Calculated band gaps of crystals of space group Pnma that contain sulfur

Below are the band gaps of 9 crystals of space group Pnma that contain sulfur. These were computed, not measured. We used PBE as run in Quantum ESPRESSO. The geometries came from an earlier relaxation with PBEsol. The mean atomic mass was not a result of the calculations. It followed from the formula.

```
crystal   mean atomic mass (u)  band gap (eV)
TiSO5                       23           2.24
CuBiS2                      84           0.46
CuSbS2                      62           0.64
BiSbS3                      85           1.10
SnS                         75           0.64
BaZrS3                      65           0.99
CuAgS                       68           0.41
La2S2O                      72           2.08
CdBiS2Cl                    84           1.99
```

Knowing the mean atomic mass did not help to predict the band gap here. The two were not clearly related. The mean band gap was 0.50 eV for the 3 crystals that contain copper. It was 1.51 eV for all other crystals. The largest band gap belonged to TiSO5. It came to 2.24 eV. The smallest belonged to CuAgS, at 0.41 eV.